Listed: 8 crystals of space group Pm, with their effective electron mass and band gap from rev-vdW-DF2 calculations in VASP 6.6.1. All structures were first relaxed with PBEsol. Mean atomic mass: taken from the formula, not from the calculations.

| crystal | mean atomic mass (u) | electron mass (mₑ) | band gap (eV) |
|---|---|---|---|
| MgZn2CdTe4 | 97 | 0.096 | 0.991 |
| Mg2ZnCdTe4 | 92 | 0.134 | 1.451 |
| Mg3CdTe4 | 87 | 0.152 | 1.802 |
| Ge5SnN8 | 42 | 0.215 | 1.496 |
| HfGe5N8 | 47 | 0.258 | 1.611 |
| Ca12As3PN4 | 40 | 0.366 | 0.880 |
| Si3Ge3N8 | 30 | 0.370 | 3.132 |
| Ca12AsP3N4 | 35 | 0.443 | 1.059 |

The mean atomic mass tends to be lower where the effective electron mass is larger. This does not hold for HfGe5N8 and Ge5SnN8. The effective electron mass of HfGe5N8, 0.258 mₑ, exceeds the 0.215 mₑ of Ge5SnN8, but the mean atomic mass of HfGe5N8 is higher: 47 u against 42 u.

The calculations say nothing about whether every one of these crystals can be made. Some have only been described on paper.